**Ionisation energy, band gap and electron affinity across a set of films with (110) faces**

Using GPAW 26.7.0 at the LDA level, we computed the ionisation energy, band gap and electron affinity of 16 films with (110) faces. The table collects these results.

| crystal | crystal structure | film | ionisation energy (eV) | band gap (eV) | electron affinity (eV) |
|---|---|---|---|---|---|
| LiCl(110) | rock salt | 12.6 Å | 6.761 | 5.02 | 1.7 |
| RbBr(110) | CsCl type | 11.2 Å | 5.436 | 3.68 | 1.8 |
| CdF2(110) | fluorite | 7.5 Å | 7.710 | 2.92 | 4.8 |
| BeSe(110) | zinc blende | 7.2 Å | 6.169 | 2.42 | 3.8 |
| SiS2(110) | I-42d | 13.3 Å | 6.831 | 2.24 | 4.6 |
| Si(110) | diamond | 3.8 Å, H-capped | 5.206 | 2.03 | 3.2 |
| CdTe(110) | zinc blende | 6.8 Å | 5.399 | 1.44 | 4.0 |
| Sn(110) | diamond | 4.7 Å, H-capped | 5.022 | 1.32 | 3.7 |
| GaAs(110) | – | 8 Å, As at the surface | 5.240 | 1.00 | 4.2 |
| SiGe(110) | zinc blende | 9.8 Å, H-capped | 4.609 | 0.96 | 3.6 |
| CdO(110) | zinc blende | 3.5 Å | 6.051 | 0.91 | 5.1 |
| In3AsP2(110) | – | 12 Å, As at the surface | 5.108 | 0.90 | 4.2 |
| AlAs(110) | zinc blende | 10.0 Å | 5.520 | 0.72 | 4.8 |
| Ga2SbAs(110) | – | 8 Å, Sb at the surface | 4.694 | 0.51 | 4.2 |
| InSb(110) | zinc blende | 13.7 Å | 4.701 | 0.49 | 4.2 |
| Ge(110) | I4/mmm | 12.2 Å, H-capped | 4.530 | 0.48 | 4.1 |

Compare the ionisation energy with the band gap: where one is higher, the other is usually larger too. A counterexample is found in CdO(110) and Si(110): 6.051 eV against 5.206 eV in ionisation energy, so CdO(110) has the higher ionisation energy, but 0.91 eV against 2.03 eV in band gap, so its band gap is smaller. One more exception: the ionisation energy is higher for AlAs(110) (5.520 eV) than for Sn(110) (5.022 eV), but the band gap of AlAs(110), 0.72 eV, is smaller than the 1.32 eV found for Sn(110).